Calculated minimum optical phonon frequency, bulk modulus and mean nearest-neighbour distance of crystals of space group P3m1

Listed below are 9 crystals of space group P3m1 together with their minimum optical phonon frequency, bulk modulus and mean nearest-neighbour distance. Each value is the result of a PBE+D3(BJ) calculation performed in CP2K.

| crystal | min. optical phonon at Γ (cm⁻¹) | bulk modulus (GPa) | mean nearest-neighbour distance (Å) |
|---|---|---|---|
| Al3AsP2 | 78 | 82 | 2.3752 |
| Al2BiAs | 40 | 54 | 2.5445 |
| Al2GaAsN2 | 105 | 118 | 2.0200 |
| AlInBi2 | 19 | 39 | 2.7995 |
| Ge3C | 50 | 83 | 2.1561 |
| Al2GaSb2As | 45 | 56 | 2.5633 |
| AlInSbN | 60 | 69 | 2.1618 |
| GaIn2Sb3 | 30 | 44 | 2.7597 |
| Ge3Pb | 30 | 41 | 2.5564 |

No crystal in the table exceeds the mean nearest-neighbour distance of AlInBi2, which is 2.7995 Å, and none falls below that of Al2GaAsN2, which is 2.0200 Å. There is a general tendency for the bulk modulus to be lower in crystals with a larger mean nearest-neighbour distance. Not every pair follows the trend, however. Al3AsP2 has a larger mean nearest-neighbour distance than AlInSbN, with 2.3752 Å compared with 2.1618 Å, but its bulk modulus of 82 GPa is higher than the 69 GPa of AlInSbN.